Numerical experiment: ionisation energy, energy above the bulk, mean nearest-neighbour distance and band gap of sheets that contain chlorine

Recorded below are the ionisation energy, energy above the bulk, mean nearest-neighbour distance and band gap of 6 sheets that contain chlorine. Every value was calculated with r2SCAN+D3(BJ) using the unnamed code.

```
crystal,form,ionisation energy (eV),energy above the bulk (J/m²),mean nearest-neighbour distance (Å),band gap (eV)
AlCl3,3 layers,8.159,0.198,2.3216,6.0
NaNbCl6,single layer,7.996,0.225,2.4115,2.6
CuCl2,3 layers,7.089,0.227,2.2772,0.7
Zr2TiSnN4Cl4,single layer,6.844,0.239,2.1992,1.8
GaTeCl,single layer,6.835,0.243,2.3251,2.7
CaCl2O4,single layer,5.079,0.317,1.6971,3.5
```

The highest energy above the bulk belongs to CaCl2O4 (0.317 J/m²) and the lowest to AlCl3 (0.198 J/m²). The energy above the bulk and the ionisation energy put the crystals in exactly opposite order.